For 6 crystals that contain rhodium, the table lists reflectance at 589 nm, mean nearest-neighbour distance and density. These are calculated values, obtained with r2SCAN in VASP.

| crystal | structure | reflectance at 589 nm (%) | mean nearest-neighbour distance (Å) | density (g/cm³) |
|---|---|---|---|---|
| TaNbRh6 | P4/mmm | 63.4 | 2.736 | 12.8 |
| Li2GaRh | F-43m | 66.8 | 2.575 | 5.9 |
| Li8AlGa3Rh4 | P-43m | 68.2 | 2.560 | 5.6 |
| Li4AlGaRh2 | P-4m2 | 68.4 | 2.557 | 5.2 |
| Li2AlRh | F-43m | 68.6 | 2.582 | 4.5 |
| Li8Al3GaRh4 | P-43m | 68.7 | 2.550 | 4.9 |

Of all the crystals here, Li8Al3GaRh4 has the highest reflectance at 589 nm (68.7 %) and TaNbRh6 the lowest (63.4 %). The table suggests that the reflectance at 589 nm tends to be lower in crystals whose density is higher, at least as a rule. Li8Al3GaRh4 has a higher density than Li2AlRh (4.9 g/cm³ against 4.5 g/cm³), but its reflectance at 589 nm, 68.7 %, is higher than that of Li2AlRh, 68.6 %.